### Table of band gaps for crystals with the half-Heusler structure

Listed below are the calculated band gaps of 13 crystals with the half-Heusler structure. The calculations were done with G0W0@PBE in ABINIT. The geometries entering these calculations come from a prior relaxation with PBEsol. The mean atomic mass is given for reference. It depends only on the formula and was not computed.

\begin{tabular}{lrr}
\hline
crystal & mean atomic mass (u) & band gap (eV) \\
\hline
VFeSb & 76.18 & 0.20 \\
YPtSb & 135.25 & 0.74 \\
NbCoSn & 90.18 & 0.74 \\
TiPdSi & 60.79 & 1.03 \\
CaMgGe & 45.67 & 1.05 \\
TaCoSn & 119.53 & 1.27 \\
TiCoSb & 76.19 & 1.33 \\
ZrCoAs & 75.03 & 1.46 \\
CsKS & 68.02 & 3.55 \\
BaHF & 52.45 & 6.31 \\
MgHF & 14.77 & 7.07 \\
SrHF & 35.88 & 7.50 \\
CaHF & 20.03 & 8.03 \\
\hline
\end{tabular}

The band gap is largest for CaHF (8.03 eV) and smallest for VFeSb (0.20 eV). In most cases, a higher mean atomic mass goes together with a smaller band gap. The trend does not hold for TaCoSn and VFeSb. Although TaCoSn has the higher mean atomic mass of the two (119.53 u against 76.18 u), its band gap is larger than that of VFeSb (1.27 eV against 0.20 eV). If the table is split into the 4 crystals that contain fluorine and the others, the mean band gap is 7.23 eV for the first group and 1.26 eV for the second. The band gap goes up at some steps and down at others in the series MgHF 7.07 eV, CaHF 8.03 eV, SrHF 7.50 eV, BaHF 6.31 eV, in which one element moves down its group while the rest stays the same.